For 7 crystals of three elements, volume per atom, density of states at the Fermi level and Fermi velocity were calculated with vdW-DF-cx, using SIESTA 5.4.2. The results are tabulated below. Mean atomic mass follows directly from composition and needs no calculation.

```
crystal     structure  mean atomic mass (u)  volume per atom (Å³)  DOS at the Fermi level (states/eV per atom)  mean Fermi velocity (×10⁵ m/s)
Ga2TeS           R-3m                 74.78                  21.8                                        0.443                             9.1
Pd2BiAs         P-6m2                124.19                  20.3                                        0.453                             8.1
Zr2CN          P4/mmm                 52.12                  12.4                                        0.245                             8.1
Pd2SnBi         P-6m2                135.13                  21.6                                        0.426                             7.8
NiPtSi   half-Heusler                 93.95                  14.5                                        0.585                             6.8
WSiC2           P-4m2                 58.99                  12.0                                        0.683                             4.1
NiIrSi   half-Heusler                 93.00                  14.0                                        0.787                             3.8
```

NiIrSi has the highest density of states at the Fermi level, 0.787 states/eV per atom. Zr2CN has the lowest, 0.245 states/eV per atom. In most pairs of crystals, the one with the higher density of states at the Fermi level has the lower Fermi velocity. Compare Ga2TeS and Zr2CN: density of states at the Fermi level is 0.443 states/eV per atom and 0.245 states/eV per atom, Fermi velocity is 9.1 ×10⁵ m/s and 8.1 ×10⁵ m/s. So Ga2TeS has the higher density of states at the Fermi level but the higher Fermi velocity. Averaged over the 3 crystals that contain silicon, density of states at the Fermi level is 0.685 states/eV per atom. Over the remaining crystals it is 0.392 states/eV per atom.